## Summary of mean nearest-neighbour distance and surface energy for films with (100) faces

This memo collects calculated mean nearest-neighbour distance and surface energy for 18 films with (100) faces. The calculations were run with SevenNet-0 in SevenNet.

\begin{tabular}{lrrrr}
\hline
crystal & crystal structure & film & mean nearest-neighbour distance (Å) & surface energy (J/m²) \\
\hline
Al4GaN5(100) & C2/m & 8.4 Å & 1.9118 & 3.6 \\
Co2MoB4(100) & Immm & 4.5 Å & 1.8953 & 2.6 \\
HfSi(100) & Pnma & 3.4 Å & 2.5506 & 2.3 \\
FeCoNi(100) & I4mm & 6.1 Å & 2.4357 & 2.2 \\
AlCo2Ni(100) & I4/mmm & 3.6 Å & 2.4044 & 2.1 \\
TiCo2MoSi2(100) & Pmn2\_1 & 7.2 Å & 2.3553 & 2.1 \\
Ti2Mo2CN(100) & Imm2 & 4.2 Å & 2.0300 & 1.9 \\
ZrTiSi2(100) & Pmn2\_1 & 7.5 Å & 2.5409 & 1.8 \\
TiSi2(100) & Cmcm & 3.5 Å & 2.4684 & 1.8 \\
ZrAl3(100) & I4/mmm & 8.0 Å & 2.8121 & 1.5 \\
HfNbO4(100) & P-42\_1m & 4.8 Å & 1.9304 & 0.9 \\
Sr2ZrTiO6(100) & I4/m & 5.7 Å & 2.0232 & 0.8 \\
KLaTiO4(100) & P4/nmm & 9.5 Å & 2.1159 & 0.7 \\
MgZnF4(100) & Cmmm & 13.4 Å & 2.0016 & 0.4 \\
CuS2(100) & Pnnm & 7.1 Å & 2.1314 & 0.3 \\
MgSiO3(100) & C2/m & 12.6 Å & 1.7193 & 0.1 \\
Na2Ag2TeO(100) & Cmm2 & 12.2 Å & 2.2639 & 0.1 \\
Sn4PbTe4Se(100) & I4/mmm & 4.4 Å & 2.9489 & 0.1 \\
\hline
\end{tabular}

There is no clear connection between the surface energy and the mean nearest-neighbour distance of these crystals. The 5 crystals that contain oxygen have a mean surface energy of 0.5 J/m². For the others, the mean is 1.7 J/m².